Density of states near the Fermi level and transverse speed of sound of crystals that contain silicon from calculation

For 6 crystals that contain silicon, the density of states near the Fermi level and transverse speed of sound given below were calculated with LDA using the unnamed code.

```
crystal       structure  DOS within 0.2 eV of the Fermi level (states/eV per atom)  transverse speed of sound (km/s)
Si2Sn3C           I-4m2                                                       0.09                             2.831
WSiGe              Cmmm                                                       0.17                             3.978
Zn2Si      antifluorite                                                       0.22                             2.072
Si2Pb3C           I-4m2                                                       0.23                             1.867
MnCo2Si         Heusler                                                       0.37                             3.899
CaCoNiSi2         I-4m2                                                       0.71                             3.630
```

The density of states near the Fermi level and the transverse speed of sound vary here without a clear connection. Of all entries, WSiGe has the highest transverse speed of sound (3.978 km/s) and Si2Pb3C has the lowest (1.867 km/s).